Listed here are 12 crystals of space group Cm with their volume per atom and density. The values were calculated with PBE, using VASP. The column of mean atomic mass is fixed by the formula of each crystal and is not a computed result.

| crystal | volume per atom (Å³) | density (g/cm³) | mean atomic mass (u) |
|---|---|---|---|
| Zn3Hg2Te2Se2S | 27.961 | 6.19 | 104.3 |
| Sn3TeSeS | 29.720 | 5.54 | 99.1 |
| AlIn3As4 | 27.963 | 4.98 | 83.9 |
| AlIn4BiP4 | 27.456 | 4.95 | 81.9 |
| Si3Ge9Sn4 | 25.942 | 4.85 | 75.8 |
| Al3Co2Ag2 | 14.720 | 6.68 | 59.2 |
| Hf2WMoO10 | 13.989 | 6.76 | 56.9 |
| Al2In3BP6 | 21.675 | 3.80 | 49.6 |
| MgMnSeO | 15.353 | 4.71 | 43.6 |
| MnCoSO | 13.686 | 4.91 | 40.5 |
| Nb2O5 | 13.129 | 4.80 | 38.0 |
| MgCo3O4 | 11.915 | 4.62 | 33.1 |

There is a general tendency for the volume per atom to be larger in crystals with a higher mean atomic mass. The tendency does not hold for Al3Co2Ag2 and Al2In3BP6. With a mean atomic mass of 59.2 u, Al3Co2Ag2 exceeds Al2In3BP6 (49.6 u), while its volume per atom of 14.720 Å³ is smaller than the 21.675 Å³ of Al2In3BP6. No crystal in the table exceeds the volume per atom of Sn3TeSeS, which is 29.720 Å³, and none falls below that of MgCo3O4, which is 11.915 Å³. Crystals that contain oxygen, 5 in number, show a mean volume per atom of 13.614 Å³, compared with 25.062 Å³ for the rest.

Volumes calculated with PBE are usually a little larger than measured ones, which makes the densities slightly too low. These calculations say nothing about whether each crystal can be prepared, and some of them exist only on paper.